The table holds minimum direct gaps for 11 crystals of space group P3m1. The values come from TASK calculations run in GPAW. The crystal structures were relaxed beforehand with PBE. No calculation lies behind the mean atomic mass. The formula fixes it.

| crystal | mean atomic mass (u) | minimum direct gap (eV) |
|---|---|---|
| Al3BN4 | 18.5 | 5.354 |
| ScBN2 | 20.9 | 3.025 |
| Si3GeC4 | 25.6 | 4.173 |
| Si3SnC4 | 31.4 | 3.380 |
| InBN2 | 38.4 | 1.388 |
| Mg2SeS | 39.9 | 5.249 |
| Si3PbC4 | 42.4 | 1.463 |
| ZnCdO2 | 52.4 | 1.156 |
| ZnCdSe2 | 83.9 | 2.084 |
| CdSnSe2 | 97.3 | 2.255 |
| HgCdSe2 | 117.7 | 0.666 |

Of all entries, Al3BN4 has the largest minimum direct gap, at 5.354 eV, and HgCdSe2 the smallest, at 0.666 eV. On the whole, as minimum direct gap rises, mean atomic mass falls, with some departures. Mg2SeS goes against this: its minimum direct gap is larger than that of ScBN2 (5.249 eV against 3.025 eV), yet its mean atomic mass is higher (39.9 u against 20.9 u). Averaged over the 4 crystals that contain cadmium, the minimum direct gap is 1.540 eV. For the remaining crystals it is 3.433 eV.